This table collects calculated values for 15 films with (100) faces. The properties shown are electron affinity, ionisation energy and band gap, and every value comes from PBEsol calculations in SIESTA. Before these calculations, the crystal structures had been relaxed with r2SCAN.

```
crystal         crystal structure    film  electron affinity (eV)  ionisation energy (eV)  band gap (eV)
La2BiN(100)                P4/nmm   9.5 Å                   2.131                   2.661           0.53
YSc4N5(100)                  C2/m  18.6 Å                   3.334                   3.598           0.26
SiC(100)                     Pmma   9.0 Å                   4.141                   4.381           0.24
Pb2SeS(100)                P4/nmm   6.4 Å                   3.815                   4.544           0.73
Sc2GeTe4(100)               I-4m2   8.7 Å                   4.135                   4.684           0.55
Cu2GeSe3(100)                Imm2   4.0 Å                   4.074                   4.880           0.81
NbCrO4(100)                 I-4m2   7.7 Å                   4.527                   4.971           0.44
Cu2GeS3(100)                 Imm2   3.7 Å                   4.026                   5.088           1.06
ZrSeO(100)                 P4/nmm   9.1 Å                   4.153                   5.240           1.09
Lu4S5O(100)                    C2  19.6 Å                   3.064                   5.369           2.30
BaZrS3(100)                  Pnma  14.2 Å                   4.648                   5.795           1.15
Ca3H2I4(100)               I4/mmm  17.9 Å                   3.321                   5.958           2.64
Li2GePbS4(100)              I-42m  13.0 Å                   4.150                   6.062           1.91
CaSO4(100)                   Cmcm  10.5 Å                   1.397                   7.267           5.87
GeO2(100)                  rutile   8.9 Å                   6.124                   8.221           2.10
```

The crystal with the largest band gap is CaSO4(100) (5.87 eV), and the one with the smallest band gap is SiC(100) (0.24 eV). The band gap and the ionisation energy tend to go together here. In most cases, a crystal whose band gap is larger also has an ionisation energy that is higher, although there can be exceptions. Pb2SeS(100) does not follow this pattern. Its band gap of 0.73 eV is larger than the 0.44 eV of NbCrO4(100), yet its ionisation energy, 4.544 eV, is lower than that of NbCrO4(100) (4.971 eV). A second exception appears when we compare La2BiN(100) with SiC(100). The band gap of La2BiN(100) is 0.53 eV, against 0.24 eV for SiC(100), yet its ionisation energy of 2.661 eV is lower than the 4.381 eV of SiC(100). On average, the band gap is 2.36 eV for the 5 crystals that contain oxygen and 0.99 eV for all the others.